**Calculated ionisation energy, band gap and electron affinity of films with (110) faces**

We calculate the ionisation energy, band gap and electron affinity of 7 films with (110) faces with r2SCAN+D3(BJ), using GPAW 26.7.0, and collect the values in the table below. Before these calculations, we relax all crystal structures with PBE.

| crystal | crystal structure | film | ionisation energy (eV) | band gap (eV) | electron affinity (eV) |
|---|---|---|---|---|---|
| BaO(110) | rock salt | 11.9 Å | 2.764 | 2.0 | 0.759 |
| GaSb(110) | zinc blende | 8.8 Å | 4.787 | 0.8 | 4.036 |
| CuInS2(110) | I-42d | 7.9 Å | 5.235 | 0.9 | 4.363 |
| GaCuSe2(110) | I-42d | 6.0 Å | 5.532 | 0.9 | 4.588 |
| ZnGeP2(110) | I-42d | 5.8 Å | 5.641 | 0.5 | 5.165 |
| AlN(110) | zinc blende | 10.9 Å | 5.797 | 3.1 | 2.729 |
| LiI(110) | rock salt | 4.3 Å | 6.400 | 4.6 | 1.789 |

- BaO(110) marks the lower end of the electron affinity values with 0.759 eV, and ZnGeP2(110) the upper end with 5.165 eV.
- In general, the electron affinity falls as the band gap rises, although not in every case.
- The tendency does not hold between GaCuSe2(110) and GaSb(110): the band gap is 0.9 eV for GaCuSe2(110) and 0.8 eV for GaSb(110), but the electron affinity is 4.588 eV for GaCuSe2(110) and 4.036 eV for GaSb(110), so GaCuSe2(110) has the larger electron affinity.